The table lists the maximum zone-centre phonon frequency without LO shift and volume per atom of 20 crystals of two elements. All values were calculated with rVV10 in the unnamed code.

| crystal | structure | max. phonon at Γ, no LO shift (cm⁻¹) | volume per atom (Å³) |
|---|---|---|---|
| H8C13 | P-1 | 3106.4 | 8.984 |
| CO2 | Cmce | 2293.8 | 13.987 |
| CO | P2_13 | 2106.5 | 19.977 |
| AlN | P-6m2 | 837.6 | 12.867 |
| Li2Mg | cubic Laves | 498.9 | 19.458 |
| AuO2 | Fd-3m | 446.8 | 16.867 |
| AsP3 | Cm | 428.4 | 21.479 |
| PtS2 | CdI2 type | 318.9 | 19.090 |
| GeS | Pnma | 308.2 | 22.212 |
| LiAu | CsCl type | 306.1 | 15.627 |
| Y2S3 | P-3m1 | 301.2 | 23.817 |
| MoTe2 | P6_3mc | 273.4 | 26.843 |
| SnS | Pnma | 267.5 | 25.890 |
| NiCl2 | R-3m | 257.1 | 20.087 |
| MgI2 | CdI2 type | 248.2 | 34.608 |
| MnCl2 | R-3m | 238.9 | 22.686 |
| Sb2Se3 | Pnma | 205.5 | 28.858 |
| InTe | R3m | 190.2 | 37.062 |
| ReTe2 | Pa-3 | 163.9 | 24.450 |
| ZnS | rock salt | 32.8 | 17.036 |

The maximum zone-centre phonon frequency without LO shift ranges from 32.8 cm⁻¹ for ZnS to 3106.4 cm⁻¹ for H8C13. Where the maximum zone-centre phonon frequency without LO shift is higher, the volume per atom is usually smaller.

One exception concerns Y2S3 and ZnS. Of the two, Y2S3 has the higher maximum zone-centre phonon frequency without LO shift, at 301.2 cm⁻¹ compared with 32.8 cm⁻¹. Its volume per atom of 23.817 Å³ is nevertheless larger than the 17.036 Å³ found for ZnS. A mean maximum zone-centre phonon frequency without LO shift of 2502.2 cm⁻¹ is found for the 3 crystals that contain carbon. The other crystals give a mean of 313.2 cm⁻¹.